With MACE-MPA-0+D3(BJ) in MACE, the Young's modulus and volume per atom were calculated for 17 crystals of space group Cm, and the table collects the results.

| crystal | Young's modulus (GPa) | volume per atom (Å³) |
|---|---|---|
| HgCdSe2 | 29 | 29.34 |
| In3BiTe5Se | 34 | 30.16 |
| As2Se2S | 35 | 23.57 |
| Bi2Sb2Te3S3 | 41 | 28.83 |
| Bi3Sb3Te5Se4 | 43 | 30.63 |
| La4C4SO3 | 52 | 18.95 |
| Ga6Se5S | 55 | 24.18 |
| Sn4Se3S5 | 56 | 23.40 |
| Zn5Te3Se2 | 58 | 26.07 |
| Al3In3Sb2As2P2 | 70 | 26.15 |
| Al3Ga2Sb2As3 | 77 | 24.95 |
| Ga3SbAsP | 90 | 23.77 |
| Ga5InP6 | 103 | 21.22 |
| W3Se5S | 108 | 20.03 |
| Mo3Se2S4 | 120 | 18.55 |
| GdAlGa2O6 | 158 | 12.32 |
| ZrHf5N6O3 | 218 | 11.80 |

A larger volume per atom mostly goes with a lower Young's modulus. An exception is Al3In3Sb2As2P2: its volume per atom is larger than that of As2Se2S (26.15 Å³ against 23.57 Å³), yet its Young's modulus is higher (70 GPa against 35 GPa). The comparison of Al3Ga2Sb2As3 with La4C4SO3 runs counter to the tendency as well: a larger volume per atom, 24.95 Å³ as opposed to 18.95 Å³, goes with a Young's modulus that is higher, 77 GPa as opposed to 52 GPa.